**Minimum direct gaps across crystals of space group Pmn2_1**

The rows hold 12 crystals of space group Pmn2_1. Their minimum direct gaps are calculated values, obtained with LDA in FLEUR MaX-R8.1. The geometries come from an earlier relaxation with rev-vdW-DF2. Mean atomic mass comes from the formula alone, not from the calculations.

```
crystal   mean atomic mass (u)  minimum direct gap (eV)
SnO                       67.4                    2.006
GeO                       44.3                    1.924
PbO                      111.6                    1.755
GeSnS2                    63.9                    1.095
Ge2SeS                    64.1                    1.011
PbSnS2                    97.5                    0.979
Ge2NCl                    48.7                    0.967
GePbPBr                   97.7                    0.963
GeSnSe2                   87.3                    0.771
SnPbTeS                  121.4                    0.689
SnPbTeSe                 133.1                    0.561
SnPbTe2                  145.3                    0.332
```

Sort the rows by mean atomic mass, and the minimum direct gap mostly falls. Compare PbO with Ge2NCl. The mean atomic mass is 111.6 u for PbO and 48.7 u for Ge2NCl. The minimum direct gap is 1.755 eV and 0.967 eV. So PbO has the higher mean atomic mass and yet the larger minimum direct gap. SnO and GeSnS2 likewise go against the tendency. With 67.4 u, SnO has the higher mean atomic mass of the two. GeSnS2 has 63.9 u. Yet the minimum direct gap of SnO, 2.006 eV, is larger than that of GeSnS2, 1.095 eV. Down one group of the periodic table: GeO 1.924 eV, SnO 2.006 eV, PbO 1.755 eV. The minimum direct gap does not change in one direction throughout. The crystals that contain oxygen, 3 of them, have a mean minimum direct gap of 1.895 eV. For those that do not, it is 0.819 eV. The largest minimum direct gap belongs to SnO (2.006 eV), and the smallest minimum direct gap to SnPbTe2 (0.332 eV).